Table of minimum direct gaps for crystals that contain selenium

This table gives the minimum direct gaps of 14 crystals that contain selenium, as obtained from HSE06@PBE calculations carried out in GPAW. The crystal structures used here had been relaxed beforehand with PBEsol. Unlike the other columns, the mean atomic mass does not come from the calculations but simply from the formula. Whether all of these crystals can be made is not something these calculations show, and some exist only on paper.

```
crystal,structure,minimum direct gap (eV),mean atomic mass (u)
Pb4Se3S,I4/mmm,0.50,137
Pb5Se3S2,C2/m,0.59,134
Pb3Te2Se,P-6m2,0.85,159
MgCd5Te3Se3,P3m1,1.04,101
Na3AlGeSe,Ima2,1.24,41
Zn2InAgSe4,I-42m,1.42,84
CsMgAgSe2,P-4m2,1.43,85
K2Ag2TeSe,P4mm,1.44,83
Al3InHg2Se8,C2,2.14,88
Zn2SeS,Pmn2_1,2.71,60
MgZnSe2,Cm,2.83,62
SiSe2,P4_12_12,2.95,62
CsLiSe,P4/nmm,3.35,73
CdSe2O5,C2/c,4.71,44
```

Of all entries, CdSe2O5 shows the largest minimum direct gap, at 4.71 eV, while Pb4Se3S shows the smallest minimum direct gap, at 0.50 eV. In most cases, a larger minimum direct gap goes together with a lower mean atomic mass. CsLiSe is an exception to this trend: its minimum direct gap is larger than that of Na3AlGeSe (3.35 eV against 1.24 eV), yet its mean atomic mass is higher (73 u against 41 u). For the 3 crystals that contain lead, the mean minimum direct gap comes to 0.65 eV. The other crystals give a mean of 2.30 eV.